The table below holds the formation energy, effective hole mass and effective electron mass of 10 crystals that contain bismuth. All values were calculated with rVV10 in the unnamed code.

```
crystal       structure  formation energy (eV/atom)  hole mass (mₑ)  electron mass (mₑ)
GeSnBi4Te8          P-1                     -0.2179            0.10               0.118
GeSnBi4Te8         C2/m                     -0.2188            0.10               0.118
Hg3BiSbS2Cl8         Cm                     -0.8505            2.27               1.529
GeSnBi2Sb2S8        R3m                     -0.4531            0.74               0.259
Y2Bi2Te3S3           Pm                     -1.0242            0.54               0.371
Bi4Te2Se3S           Pm                     -0.3097            0.24               0.122
Bi4Se3S3             Pm                     -0.4253            0.76               0.569
SiBiTe3             R-3                     -0.1602            0.25               0.101
Bi4Te2SeS3           Pm                     -0.3309            0.53               0.140
GeBi2Sb2S7         P3m1                     -0.4173            0.41               0.219
```

- Where the formation energy is higher, the effective electron mass is mostly smaller.
- A counterexample is Hg3BiSbS2Cl8, whose formation energy of -0.8505 eV/atom is higher than the -1.0242 eV/atom of Y2Bi2Te3S3, while its effective electron mass, 1.529 mₑ, is larger than the 0.371 mₑ found for Y2Bi2Te3S3.
- The 7 crystals that contain sulfur have a mean formation energy of -0.5444 eV/atom, the others one of -0.1990 eV/atom.
- No crystal in the table exceeds the formation energy of SiBiTe3 (-0.1602 eV/atom), and none falls below that of Y2Bi2Te3S3 (-1.0242 eV/atom).

Such calculations leave open whether each crystal here can actually be made, and a few are known only on paper.